Calculated values of degree of spin polarisation near the Fermi level and density of states near the Fermi level across crystals that contain vanadium

The table below lists the degree of spin polarisation near the Fermi level and density of states near the Fermi level of 19 crystals that contain vanadium, calculated with LDA in GPAW. Before these calculations, all structures had been relaxed with PBE+D3(BJ). The mean atomic mass is derived from the formula alone and is included for reference.

```
crystal	structure	degree of spin polarisation (%)	DOS within 0.2 eV of the Fermi level (states/eV per atom)	mean atomic mass (u)
VSnTe4	P3m1	53.9	0.79	113.34
VPt2Te2Se4	P-3m1	69.6	0.51	112.47
VPtTe4	P2/m	47.5	0.66	126.07
TaVS4	P-6m2	14.9	0.76	60.02
ScVI6	P-31m	99.9	0.77	107.16
HfVSe4	P-3m1	51.6	0.42	90.89
ScVCl6	P-31m	100.0	0.77	38.57
VRhGe2Te6	R3	81.2	0.47	106.47
VAlTe4	P-6m2	27.3	0.70	98.05
HfTaVS6	P3m1	10.6	0.44	66.97
VSn2Se4S2	Cm	49.6	0.57	74.26
VSnSeS3	P3m1	74.4	0.43	57.47
Hf2VS6	C2/m	75.1	0.50	66.70
HfVSe2S2	P-3m1	58.2	0.41	75.25
ScVTe4	P-6m2	4.5	0.69	101.05
HfVPtTe6	P3m1	51.7	0.51	132.23
TaVSnS6	P312	55.7	0.48	60.33
VCl3	R-3	100.0	0.98	39.32
TaVSe4	P-6m2	12.9	0.76	91.30
```

For ScVI6, the degree of spin polarisation near the Fermi level is 99.9 % and the mean atomic mass 107.16 u. For VCl3, the figures are 100.0 % and 39.32 u, so a similar degree of spin polarisation near the Fermi level comes with a clearly different mean atomic mass. Within this set, knowing the degree of spin polarisation near the Fermi level of a crystal says little about its mean atomic mass. The 4 crystals that contain tantalum have a mean degree of spin polarisation near the Fermi level of 23.5 %, compared with 63.0 % for the rest.